Films with (11-20) faces that contain sulfur and their surface energy, electron affinity and minimum direct gap

For 16 films with (11-20) faces that contain sulfur, the surface energy, electron affinity and minimum direct gap given below were obtained from PBE calculations carried out in VASP.

```
crystal,crystal structure,film,surface energy (J/m²),electron affinity (eV),minimum direct gap (eV)
MgZnSeS(11-20),P3m1,4.0 Å,0.28,3.27,3.103
SnPbTeS(11-20),R3m,4.4 Å,0.13,3.43,1.440
La2SO2(11-20),P-3m1,10.2 Å,0.85,1.72,2.555
LiAlS2(11-20),R3m,9.5 Å,0.32,3.79,2.348
Cd2Hg2SeS3(11-20),P3m1,4.3 Å,0.15,4.02,1.788
LiNbS3(11-20),R3c,6.3 Å,0.25,4.96,1.217
Zn2Hg2TeSe2S(11-20),R3m,4.3 Å,0.07,3.94,1.672
Hg5Te2Se2S(11-20),R3m,6.8 Å,0.12,4.56,0.698
Cu3AuSO(11-20),R3m,13.1 Å,0.39,4.17,0.978
CdHgTeS(11-20),R3m,4.5 Å,0.09,3.97,1.541
Cd5Te4S(11-20),R3m,9.2 Å,0.17,4.07,1.361
CdS(11-20),wurtzite,4.2 Å,0.27,3.83,2.345
Zn2TeS(11-20),R3m,6.2 Å,0.23,3.66,1.880
GaAuTeS(11-20),R3m,6.4 Å,0.15,4.51,0.468
NaBiS2(11-20),R-3m,8.1 Å,0.35,2.95,2.060
Al2CS(11-20),R3m,13.8 Å,1.14,3.86,0.880
```

Among these crystals, MgZnSeS(11-20) has the largest minimum direct gap (3.103 eV) and GaAuTeS(11-20) the smallest minimum direct gap (0.468 eV). Minimum direct gap and electron affinity are negatively correlated in this set: crystals whose minimum direct gap is larger mostly have a smaller electron affinity. One exception concerns Cd2Hg2SeS3(11-20) and SnPbTeS(11-20). The minimum direct gap is larger for Cd2Hg2SeS3(11-20) (1.788 eV) than for SnPbTeS(11-20) (1.440 eV), whereas the electron affinity is larger for Cd2Hg2SeS3(11-20) (4.02 eV) than for SnPbTeS(11-20) (3.43 eV).